Below are 9 point defects in crystals that contain silicon with their defect formation energy and gap between filled and empty levels. All values were calculated with PBEsol using GPAW 26.7.0.

\begin{tabular}{lrrrr}
\hline
crystal & crystal structure & defect & defect formation energy (eV) & gap between filled and empty levels (eV) \\
\hline
SiC & P6\_3mc & Si vacancy (site 1 of 3), cell of 47 atoms & 6.71 & 0.452 \\
Si2N2O & Cmc2\_1 & Si interstitial, cell of 31 atoms & 5.06 & 2.254 \\
Si4SnC5 & R3m & C-on-Si antisite (site 4 of 4), cell of 30 atoms & 3.98 & 0.220 \\
Si5Ge & I-4m2 & Ge vacancy, cell of 29 atoms & 3.27 & 0.000 \\
Si2Ge & P-3m1 & Si interstitial, cell of 25 atoms & 3.03 & 0.000 \\
ZnSiAs2 & I-42d & As-on-Zn antisite, cell of 32 atoms & 2.52 & 0.000 \\
Si2GeN4 & Pm & Ge-on-Si antisite (site 3 of 4), cell of 28 atoms & 2.35 & 3.603 \\
Si2Ge3Sn & Cm & Ge-on-Si antisite (site 3 of 4), cell of 36 atoms & -0.04 & 0.167 \\
TiSiO4 & Cmmm & Ti-on-Si antisite, cell of 24 atoms & -0.83 & 1.366 \\
\hline
\end{tabular}

Knowing the gap between filled and empty levels of a crystal in this table says little about its defect formation energy. All defects here are neutral. Energies are given for atom exchange with the pure elements.